The table lists the density of states near the Fermi level, volume per atom and density of 10 crystals of space group Amm2 that contain copper. All values were calculated with r2SCAN in VASP 6.6.1.

\begin{tabular}{lrrr}
\hline
crystal & DOS within 0.2 eV of the Fermi level (states/eV per atom) & volume per atom (Å³) & density (g/cm³) \\
\hline
Cu2AgSn & 0.25 & 15.790 & 9.3 \\
NiCu2Sn & 0.42 & 13.479 & 9.4 \\
In2Cu3Sn & 0.35 & 18.253 & 8.2 \\
ZrNbCu2 & 0.85 & 16.101 & 8.0 \\
TiCu & 0.94 & 14.316 & 6.5 \\
Al3CoNiCu & 0.40 & 11.919 & 6.1 \\
In2Cu3Sb & 0.33 & 18.759 & 8.0 \\
LiGaNi3Cu3 & 0.51 & 11.287 & 8.2 \\
Cu5IrWMo & 0.59 & 13.086 & 12.5 \\
LiNi3Cu3Ge & 0.46 & 11.282 & 8.2 \\
\hline
\end{tabular}

In this table, the density says little about the volume per atom. Each density in this data set is mean atomic mass divided by volume per atom. Masses are in u and volumes in Å³. Multiplying by 1.6605 gives g/cm³. Among these crystals, the density of Cu5IrWMo is highest, at 12.5 g/cm³. The density of Al3CoNiCu is lowest, at 6.1 g/cm³.